### Calculated density of states near the Fermi level, mean nearest-neighbour distance, density and Fermi velocity of elemental crystals

Listed here are 9 elemental crystals together with their density of states near the Fermi level, mean nearest-neighbour distance, density and Fermi velocity, as calculated in VASP 6.6.1 at the rev-vdW-DF2 level.

```
crystal  structure  DOS within 0.2 eV of the Fermi level (states/eV per atom)  mean nearest-neighbour distance (Å)  density (g/cm³)  mean Fermi velocity (×10⁵ m/s)
Rh             hcp                                                       1.67                               2.6824           12.346                            4.04
Fe             bcc                                                       0.98                               2.4310            8.385                            4.06
Mo             fcc                                                       1.28                               2.8148           10.103                            5.41
Rh             fcc                                                       1.34                               2.6908           12.403                            6.02
Ru             fcc                                                       1.08                               2.6769           12.374                            6.83
Ge            R-3m                                                       0.41                               2.5040            5.123                            7.26
Li             bcc                                                       0.48                               2.9816            0.565                            8.37
Mg             hcp                                                       0.38                               3.1685            1.783                            9.96
I           I4/mmm                                                       0.52                               3.2227            5.558                           12.07
```

On the whole, the Fermi velocity tends to be lower where the density of states near the Fermi level is higher. Compare Rh (fcc) and Fe: the density of states near the Fermi level is higher for Rh (fcc) (1.34 states/eV per atom as opposed to 0.98 states/eV per atom), yet the Fermi velocity of Rh (fcc) is higher, at 6.02 ×10⁵ m/s against 4.06 ×10⁵ m/s. In terms of Fermi velocity, I comes top with 12.07 ×10⁵ m/s and Rh (hcp) bottom with 4.04 ×10⁵ m/s.